## Poisson's ratio, volume per atom and longitudinal speed of sound for a set of crystals that contain zinc

The Poisson's ratio, volume per atom and longitudinal speed of sound listed here for 13 crystals that contain zinc are calculated values (SevenNet-l3i5, SevenNet 0.13.0).

| crystal | structure | Poisson's ratio | volume per atom (Å³) | longitudinal speed of sound (km/s) |
|---|---|---|---|---|
| Mg2Zn4CdSnO8 | P1 | 0.4060 | 13.623 | 5.010 |
| ZnCd3O4 | P-43m | 0.4019 | 15.825 | 4.732 |
| Ho2ZnPd | P4/mmm | 0.3886 | 21.984 | 3.326 |
| Zn13Cr | C2/m | 0.3785 | 14.918 | 3.878 |
| MgZnCd2O4 | P3m1 | 0.3757 | 14.640 | 5.160 |
| ZnCdW2O8 | P2 | 0.3638 | 12.445 | 4.606 |
| Sc2ZnAl | P4/mmm | 0.3606 | 18.908 | 5.344 |
| ZnGa2In2CuO8 | Pm | 0.3606 | 12.104 | 5.772 |
| ZnF2 | rutile | 0.3493 | 12.228 | 5.486 |
| ZnCdGe2O6 | R3 | 0.3333 | 11.147 | 5.146 |
| ZnSi2O5 | Cmcm | 0.3101 | 9.888 | 7.928 |
| Mg2ZnSiO5 | Cmme | 0.3058 | 10.835 | 7.753 |
| Ca2ZnCdO4 | P4/mmm | 0.2854 | 13.093 | 6.346 |

In this table, a higher Poisson's ratio usually comes with a lower longitudinal speed of sound. Not every pair fits. Although the Poisson's ratio of Mg2Zn4CdSnO8 is higher than that of Zn13Cr (0.4060, 0.3785), its longitudinal speed of sound, 5.010 km/s, is higher than the 3.878 km/s of Zn13Cr.

ZnGa2In2CuO8 is another exception: its Poisson's ratio is higher than that of ZnCdGe2O6 (0.3606 against 0.3333), yet its longitudinal speed of sound, 5.772 km/s, is higher than the 5.146 km/s of ZnCdGe2O6. Averaged over the 9 crystals that contain oxygen, the longitudinal speed of sound is 5.828 km/s, against 4.508 km/s for the rest. ZnSi2O5 has the highest longitudinal speed of sound in the table (7.928 km/s), and Ho2ZnPd has the lowest longitudinal speed of sound (3.326 km/s).